# Table of minimum optical phonon frequency, Debye temperature, density and elastic constant C12 for crystals that contain manganese

Table below has 8 crystals that contain manganese. Columns: minimum optical phonon frequency, Debye temperature, density and elastic constant C12. All values calculated with MACE-MPA-0 in MACE.

| crystal | structure | min. optical phonon at Γ (cm⁻¹) | elastic Debye temperature (K) | density (g/cm³) | C12 (GPa) |
|---|---|---|---|---|---|
| Mn3CdSe4 | P3m1 | 30 | 192.0 | 4.47 | 37.0 |
| KMn2As2 | I4/mmm | 87 | 255.8 | 4.66 | 23.1 |
| Mn3Al5Ag2 | P4/mmm | 42 | 366.8 | 5.87 | 64.9 |
| MnFe7Ni5Ir | P4mm | 43 | 451.5 | 9.47 | 76.0 |
| Mn2CoNi2 | I4mm | 99 | 472.8 | 8.68 | 79.3 |
| VMnN | I-4m2 | 118 | 506.6 | 6.72 | 72.6 |
| Mn2N | P-31m | 101 | 523.6 | 7.00 | 49.8 |
| MnAlCoSi | F-43m | 215 | 579.5 | 6.27 | 136.8 |

For elastic constant C12, MnAlCoSi is at the top with 136.8 GPa and KMn2As2 at the bottom with 23.1 GPa. Most crystals here follow one pattern. The higher the elastic constant C12, the higher the Debye temperature. A few break it. Compare MnFe7Ni5Ir and Mn2N. MnFe7Ni5Ir has the higher elastic constant C12, 76.0 GPa against 49.8 GPa. But its Debye temperature is lower, 451.5 K against 523.6 K.